The table lists the formation energy and mean nearest-neighbour distance of 11 crystals of space group P2/m that contain tungsten, calculated with r2SCAN in VASP 6.6.1. Mean atomic mass follows from the formula alone and is not a result of the calculations.

| crystal | formation energy (eV/atom) | mean nearest-neighbour distance (Å) | mean atomic mass (u) |
|---|---|---|---|
| Hf3WO8 | -3.309 | 2.050 | 71 |
| Ta2WMoCN | -0.483 | 2.136 | 111 |
| WMo3N4 | -0.458 | 2.171 | 66 |
| Ta8NbWC10 | -0.625 | 2.221 | 92 |
| VW2MoSi8 | -0.369 | 2.565 | 62 |
| W3MoSi8 | -0.345 | 2.587 | 73 |
| TaW2MoSi8 | -0.351 | 2.616 | 72 |
| NbW2MoSi8 | -0.372 | 2.618 | 65 |
| TaW3Si8 | -0.314 | 2.618 | 80 |
| TiW7 | -0.050 | 2.730 | 167 |
| NbW2Mo | -0.065 | 2.754 | 139 |

In general, the formation energy increases with the mean nearest-neighbour distance, though not in every case. NbW2MoSi8 and W3MoSi8 go against this. NbW2MoSi8 has the larger mean nearest-neighbour distance (2.618 Å against 2.587 Å), yet its formation energy, -0.372 eV/atom, is lower than that of W3MoSi8, -0.345 eV/atom. At 2.754 Å, the mean nearest-neighbour distance of NbW2Mo is the largest in the table. At 2.050 Å, that of Hf3WO8 is the smallest.